The calculations covered 7 point defects in crystals that contain iron. They were done in the unnamed plane-wave code with PBE. The table records the density of states near the Fermi level, maximum atomic spin moment, distance to the site's neighbours and change in volume per atom for each.

\begin{tabular}{lrrrrrr}
\hline
crystal & crystal structure & defect & DOS within 0.4 eV of the Fermi level (states/eV per atom) & max. spin moment of an atom (μB) & mean distance to neighbours (Å) & change in volume (\%) \\
\hline
Al2FeB6 & R-3m & 12.5\% Ge & 0.2 & 1.66 & 2.4170 & 1.7 \\
Fe6Co6NiPt & P4mm & 8.33\% Ru & 0.9 & 2.81 & 2.7040 & 1.0 \\
Fe3Co4Ni5 & Pmmm & 10\% Ga & 0.9 & 2.72 & 2.5393 & 1.0 \\
Fe2Co3Ni3 & Pmmm & 8.33\% Mn & 0.9 & 2.88 & 2.5387 & 0.7 \\
Fe2CoPd & P4/mmm & 12.5\% Cu & 0.8 & 2.88 & 2.5787 & 0.2 \\
MnIn2FeO6 & P-6m2 & 12.5\% Sn & 0.2 & 3.59 & 2.1295 & 0.1 \\
FeCoPd2 & Pmmm & Cu-doped, cell of 32 atoms & 1.0 & 3.13 & 2.6988 & 0.0 \\
\hline
\end{tabular}

The distance to the site's neighbours ranged from 2.1295 Å for MnIn2FeO6 with 12.5% Sn to 2.7040 Å for Fe6Co6NiPt with 8.33% Ru. We saw a tendency in the table. Where the density of states near the Fermi level was higher, the distance to the site's neighbours was mostly larger too. An exception appeared with Fe2Co3Ni3 with 8.33% Mn. Its density of states near the Fermi level of 0.9 states/eV per atom exceeded the 0.8 states/eV per atom of Fe2CoPd with 12.5% Cu. Its distance to the site's neighbours of 2.5387 Å was nonetheless smaller than that of Fe2CoPd with 12.5% Cu, which was 2.5787 Å.